The table below lists the minimum direct gaps of 14 crystals of space group Cm that contain phosphorus, which I calculated with LDA in CP2K. The structures were not relaxed in these runs, as that had already been done with r2SCAN. I took the mean atomic mass directly from the formula, as it did not come out of the calculations.

| crystal | mean atomic mass (u) | minimum direct gap (eV) |
|---|---|---|
| ScAl2B5P8 | 25.0 | 0.37 |
| Al4GaB3P8 | 28.6 | 0.87 |
| Al6GaP7 | 32.0 | 1.81 |
| Al6AsP5 | 32.6 | 1.68 |
| GaAlP2 | 39.7 | 1.53 |
| Al4Ga2AsP5 | 39.8 | 1.61 |
| AlGa3P2N2 | 40.8 | 0.37 |
| Al2In2BP5 | 44.9 | 0.85 |
| Al4As3P | 45.5 | 1.73 |
| Al6As5P | 47.3 | 1.82 |
| Al5SbAs3P | 51.2 | 0.88 |
| AlGaIn2P4 | 56.3 | 0.99 |
| Al6Sb3As2P | 59.0 | 0.57 |
| Ga6As5P | 68.7 | 0.43 |

There was no clear trend between the minimum direct gap and the mean atomic mass in this set.